We calculated the Debye temperature, Poisson's ratio and volume per atom of 10 crystals of space group Pmmm with MACE-MPA-0, using MACE, and collected the results in the table.

| crystal | elastic Debye temperature (K) | Poisson's ratio | volume per atom (Å³) |
|---|---|---|---|
| Ta2AuPd | 267.0 | 0.3565 | 16.884 |
| TiCoCu2 | 309.7 | 0.3780 | 12.755 |
| FeCo2Pt | 352.9 | 0.3279 | 12.599 |
| MnCoPdPt | 353.6 | 0.3016 | 14.131 |
| ScNbGa2 | 375.5 | 0.2868 | 17.321 |
| CoNiCu2 | 410.0 | 0.3098 | 11.481 |
| MnNi2Mo | 447.4 | 0.2832 | 12.457 |
| Hf3NbN4 | 449.3 | 0.3164 | 11.556 |
| Mg2Zn3CdO6 | 496.1 | 0.3205 | 10.669 |
| YSc3In2N6 | 631.1 | 0.2300 | 12.553 |

Among these crystals, Ta2AuPd has the lowest Debye temperature (267.0 K) and YSc3In2N6 the highest (631.1 K). Where the Debye temperature is higher, the volume per atom is usually smaller.

An exception is ScNbGa2: its Debye temperature is higher than that of TiCoCu2 (375.5 K against 309.7 K), yet its volume per atom is larger (17.321 Å³ against 12.755 Å³). Take one more pair, YSc3In2N6 and CoNiCu2. The Debye temperature is 631.1 K for YSc3In2N6 and 410.0 K for CoNiCu2, so YSc3In2N6 has the higher Debye temperature. Still, the volume per atom of YSc3In2N6 (12.553 Å³) is larger than that of CoNiCu2 (11.481 Å³). Not all of these crystals may be possible to make, and calculations of this kind cannot decide that. Some exist only on paper.